The table below lists the gap between filled and empty levels and maximum atomic spin moment of 12 nitrogen-doped crystals. All values were calculated with HSE06 in VASP 6.6.1. Structural relaxation was done in advance with PBEsol, and these calculations start from the relaxed structures.

```
crystal     crystal structure                                                              defect  gap between filled and empty levels (eV)  max. spin moment of an atom (μB)
GeSn3O8                  Immm                                           N-doped, cell of 24 atoms                                     2.795                             0.621
HfSiO4                  P-6m2                                           N-doped, cell of 36 atoms                                     2.538                             0.566
MgTiO3                      –                                    N-doped, sheet, cell of 30 atoms                                     2.606                             0.557
Ca3SiO5                   R3m                                           N-doped, cell of 27 atoms                                     1.187                             0.553
TiO2                 P4_2/mnm  N-doped, −1.2% biaxial strain in the (001) plane, cell of 24 atoms                                     2.103                             0.550
HfO2                 P4_2/mnm                                           N-doped, cell of 24 atoms                                     2.675                             0.545
La2TaNbO8                  C2                                           N-doped, cell of 24 atoms                                     2.248                             0.539
YTaO4                    P2_1                                           N-doped, cell of 24 atoms                                     2.492                             0.517
SrLi2Nb2O7               Cmcm                                           N-doped, cell of 24 atoms                                     1.037                             0.514
MgZn4CdO6                  Cm                                           N-doped, cell of 24 atoms                                     0.000                             0.408
AgGaS2                  I-42d                                           N-doped, cell of 32 atoms                                     0.420                             0.335
WSeS                        –                                    N-doped, sheet, cell of 36 atoms                                     0.713                             0.242
```

The gap between filled and empty levels and the maximum atomic spin moment mostly move in the same direction. A crystal with a larger gap between filled and empty levels usually also has a larger maximum atomic spin moment. One exception: N-doped YTaO4 has a larger gap between filled and empty levels than N-doped Ca3SiO5 (2.492 eV against 1.187 eV), while the maximum atomic spin moment of N-doped YTaO4 is smaller (0.517 μB against 0.553 μB). The maximum atomic spin moment ranges from 0.242 μB for N-doped WSeS to 0.621 μB for N-doped GeSn3O8.